We calculate the density and formation energy of 10 crystals of space group Cm that contain oxygen with SevenNet-l3i5, using SevenNet, and collect the results in the table below.

```
crystal         density (g/cm³)  formation energy (eV/atom)
MgCd7O8                    5.93                       −1.20
ZnCdSn2O6                  6.07                       −1.42
La4B2N2O3                  6.77                       −2.12
HfSnPb4Sb2O13              8.43                       −1.72
SiGeN2O                    3.69                       −1.11
MgHg7O8                    9.36                       −0.47
Zn3Al2GaIn3O12             5.73                       −1.91
Hf2Sn2S5O3                 5.81                       −1.40
Na4SiGeSO5                 2.68                       −1.81
MgZn7O8                    5.11                       −1.59
```

Across the table, formation energy and density vary without a clear pattern between them.